For 6 films that contain cadmium, I calculated the electron affinity, minimum direct gap and ionisation energy with rSCAN in VASP 6.6.1, and the results are in the table below. Relaxation of the structures was done earlier, with r2SCAN.

\begin{tabular}{lrrrrr}
\hline
crystal & crystal structure & film & electron affinity (eV) & minimum direct gap (eV) & ionisation energy (eV) \\
\hline
CdO(110) & zinc blende & 10.8 Å & 5.27 & 0.657 & 5.93 \\
CdCl2(001) & Pnnm & 7.8 Å & 4.70 & 3.442 & 8.14 \\
HgCdTe2(11-20) & P3m1 & 9.2 Å & 4.06 & 1.439 & 5.50 \\
BeCd4Te3Se2(010) & Cm & 8.7 Å & 3.86 & 1.972 & 5.83 \\
CdPbSe2(10-10) & P6\_3mc & 7.3 Å & 3.80 & 1.788 & 5.57 \\
BaCdAsF(100) & P4/nmm & 8.8 Å & 2.45 & 1.208 & 3.66 \\
\hline
\end{tabular}

CdCl2(001) has the highest ionisation energy in the table, at 8.14 eV, and BaCdAsF(100) the lowest, at 3.66 eV. Where the electron affinity is larger, the ionisation energy tends to be higher too. CdO(110) doesn't follow this. Its electron affinity is larger than that of CdCl2(001) (5.27 eV against 4.70 eV), yet its ionisation energy, 5.93 eV, is lower than the 8.14 eV of CdCl2(001).